### Films with (110) faces that contain hydrogen: computed ionisation energy and band gap

Listed are 12 films with (110) faces that contain hydrogen with their ionisation energy and band gap, all calculated with PBEsol as implemented in Quantum ESPRESSO.

```
crystal           crystal structure                    film  ionisation energy (eV)  band gap (eV)
LaH3(110)                     Fm-3m                   5.8 Å                     2.5            0.9
CaH2(110)                  fluorite                  17.1 Å                     2.7            0.2
RbH(110)                  rock salt                   8.4 Å                     3.2            2.3
KH(110)                   rock salt                   4.0 Å                     3.5            2.6
Rb4HCl3(110)                 P4/mmm                  16.2 Å                     3.9            3.0
Na4H3F(110)                  P4/mmm                   4.7 Å                     4.2            3.2
BaAlAgH6(110)                 F-43m                  10.8 Å                     4.4            0.6
KHS(110)                     P2_1/m                   9.5 Å                     4.6            3.2
Cs2PtH6(110)                  Fm-3m                   6.3 Å                     5.1            3.9
Mg3HF5(110)                       –  10 Å, H at the surface                     5.8            3.6
Na2PtH6(110)                  Fm-3m                  10.2 Å                     6.1            3.5
Li3Al3H2F10(110)                  –   9 Å, H at the surface                     7.5            5.5
```

- The ionisation energy tends to follow the band gap: a larger band gap usually comes with a higher ionisation energy.
- KH(110) and BaAlAgH6(110) go against this tendency: KH(110) has the larger band gap (2.6 eV against 0.6 eV), yet its ionisation energy is lower (3.5 eV against 4.4 eV).
- The ionisation energy of Li3Al3H2F10(110), 7.5 eV, is the highest ionisation energy listed, while that of LaH3(110), 2.5 eV, is the lowest ionisation energy.